# Calculated electron affinity and ionisation energy for sheets that contain tellurium

Below are the electron affinity and ionisation energy of 14 sheets that contain tellurium, all calculated with r2SCAN using GPAW. For the structures, I used the result of a relaxation with PBEsol done before these runs.

| crystal | electron affinity (eV) | ionisation energy (eV) |
|---|---|---|
| PbTe | 3.1 | 4.55 |
| SnSb2Te4 | 4.1 | 4.88 |
| PtSnTe4 | 4.8 | 4.90 |
| InGeSbTe4 | 4.8 | 5.14 |
| PbSb2Te4 | 4.2 | 5.17 |
| SnBi2Te4 | 4.2 | 5.19 |
| InTe | 3.7 | 5.24 |
| Zr2TeSe2S | 5.1 | 5.30 |
| GeBi2Te4 | 4.1 | 5.31 |
| GaTe | 3.7 | 5.55 |
| PbBi2Te4 | 4.3 | 5.56 |
| Sc2PbTe4 | 4.6 | 5.62 |
| Ga2TeSe | 3.7 | 5.77 |
| SrBi2Te4 | 4.3 | 5.81 |

The ionisation energy is highest for SrBi2Te4 (5.81 eV) and lowest for PbTe (4.55 eV). Knowing the electron affinity of a crystal in this set says little about its ionisation energy.